## Calculated values of formation energy and mean nearest-neighbour distance for crystals of space group R3m that contain antimony

The table lists the formation energy and mean nearest-neighbour distance of 19 crystals of space group R3m that contain antimony, calculated with r2SCAN in VASP.

| crystal | formation energy (eV/atom) | mean nearest-neighbour distance (Å) |
|---|---|---|
| B5SbP2N2 | 0.139 | 1.775 |
| AlGa4Sb3N2 | 0.057 | 2.266 |
| BiSb6As | 0.017 | 2.845 |
| Bi7Sb | 0.002 | 3.035 |
| Bi5Sb3 | -0.005 | 3.007 |
| Ga4Sb2PN | -0.040 | 2.311 |
| B5SbAsP3 | -0.139 | 1.999 |
| AgSbS2 | -0.145 | 2.566 |
| Ga2In3Sb4As | -0.247 | 2.668 |
| In5Sb3As2 | -0.276 | 2.732 |
| Ga2In2SbAs3 | -0.308 | 2.547 |
| AlIn4Sb2As3 | -0.318 | 2.655 |
| Ga5Sb2As2P | -0.323 | 2.477 |
| In5SbAs4 | -0.346 | 2.660 |
| Al3In2Sb2As3 | -0.365 | 2.561 |
| Al7Sb2As5 | -0.488 | 2.492 |
| Al5SbP2N2 | -0.528 | 2.118 |
| SrZrNi2Sb2 | -0.767 | 2.615 |
| LaSbO3 | -2.599 | 2.044 |

In this table, the formation energy and the mean nearest-neighbour distance vary largely independently of each other. The formation energy spans from -2.599 eV/atom for LaSbO3 to 0.139 eV/atom for B5SbP2N2.